Computed elastic constant C44 and density of states near the Fermi level of crystals that contain molybdenum

The elastic constant C44 and density of states near the Fermi level in the following table are calculated values. They were obtained with PBEsol in the unnamed plane-wave code for 11 crystals that contain molybdenum.

| crystal | structure | C44 (GPa) | DOS within 0.2 eV of the Fermi level (states/eV per atom) |
|---|---|---|---|
| TiNb2Mo3 | P4/mmm | 33 | 1.06 |
| TiCuMo | P4/nmm | 78 | 0.52 |
| V2Mo | cubic Laves | 78 | 0.62 |
| TiMoC | I-4m2 | 94 | 0.58 |
| InMo3 | P4/mmm | 105 | 0.66 |
| WMo8 | I4/mmm | 112 | 0.61 |
| Zr2TiMoN4 | P3m1 | 124 | 0.66 |
| TaWMoN3 | P3m1 | 134 | 0.45 |
| WMoC | I4_1md | 162 | 0.40 |
| TaWMoAs3 | R3 | 177 | 0.57 |
| TaMo2CN2 | P3m1 | 195 | 0.32 |

Crystals with a higher density of states near the Fermi level tend to have a lower elastic constant C44. Not every pair fits. Take Zr2TiMoN4 (density of states near the Fermi level 0.66 states/eV per atom, elastic constant C44 124 GPa) and TiCuMo (density of states near the Fermi level 0.52 states/eV per atom, elastic constant C44 78 GPa): Zr2TiMoN4 has the higher density of states near the Fermi level, yet its elastic constant C44 is higher.

Calculations of this kind do not tell us whether all of these crystals can be made. Some of them exist only on paper.